All values in the table below are results of calculations with MACE-MPA-0 in MACE. They give the density, elastic constant C33 and elastic constant C11 of 13 crystals that contain calcium.

| crystal | structure | density (g/cm³) | C33 (GPa) | C11 (GPa) |
|---|---|---|---|---|
| SrCaTa2O6 | P4/mmm | 7.37 | 364.85 | 362.6 |
| BaCaHf2O6 | P4/mmm | 7.30 | 320.35 | 319.4 |
| Ba2CaHf3O9 | P4/mmm | 7.59 | 313.29 | 313.0 |
| SrCaSn2O6 | P4/mmm | 5.60 | 282.83 | 279.7 |
| CaAl2PbO6 | P4/mmm | 5.97 | 203.87 | 204.8 |
| CaZnO2 | P3m1 | 3.77 | 107.56 | 125.7 |
| CaSc2Si2O8 | P-3c1 | 2.68 | 114.97 | 120.5 |
| CaCu2PbSe4 | P4/mmm | 5.97 | 69.01 | 71.8 |
| CaAlCd | P-62m | 4.10 | 57.66 | 69.6 |
| Ca2SnPBr3 | P4/mmm | 3.68 | 69.61 | 69.1 |
| CaPbP | P-6m2 | 5.67 | 56.25 | 41.4 |
| Ba3CaAs2O | P4/mmm | 3.99 | 93.69 | 40.9 |
| Ca3TiAs2C | P-6m2 | 3.42 | 82.97 | 20.3 |

A higher density goes, as a rule, with a higher elastic constant C11. A counterexample is provided by CaPbP and CaZnO2. The density is 5.67 g/cm³ for CaPbP and 3.77 g/cm³ for CaZnO2, so that of CaPbP is higher. The elastic constant C11 is 41.4 GPa for CaPbP and 125.7 GPa for CaZnO2, so that of CaPbP is lower.